### Memo on surface energy and mean nearest-neighbour distance of films with (001) faces that contain germanium

This memo covers 10 films with (001) faces that contain germanium. For each one the table gives the surface energy and mean nearest-neighbour distance, calculated with PET-OMAD-S in UPET 0.3.1.

```
crystal,crystal structure,film,surface energy (J/m²),mean nearest-neighbour distance (Å)
TiGe2O6(001),C2,17.3 Å,0.703,1.7467
Mg6SiGe2(001),Immm,6.7 Å,0.859,2.7188
PtGe(001),Pnma,12.2 Å,1.291,2.4943
V2WGe6(001),C222,19.9 Å,1.387,2.5541
MoGe2(001),I4/mmm,4.1 Å,1.627,2.6272
WGe2(001),I4/mmm,8.3 Å,1.659,2.6536
Ta3SiGe5(001),C2,20.3 Å,1.672,2.6155
RhGe(001),Pnma,6.5 Å,1.676,2.4118
TiSiGe(001),C2/c,4.3 Å,1.681,2.4800
Ti2Si3Ge(001),P2/c,8.6 Å,1.911,2.5017
```

Surface energy and mean nearest-neighbour distance do not appear to be related in any obvious way here. Of all entries, Mg6SiGe2(001) shows the largest mean nearest-neighbour distance (2.7188 Å), while TiGe2O6(001) shows the smallest mean nearest-neighbour distance (1.7467 Å).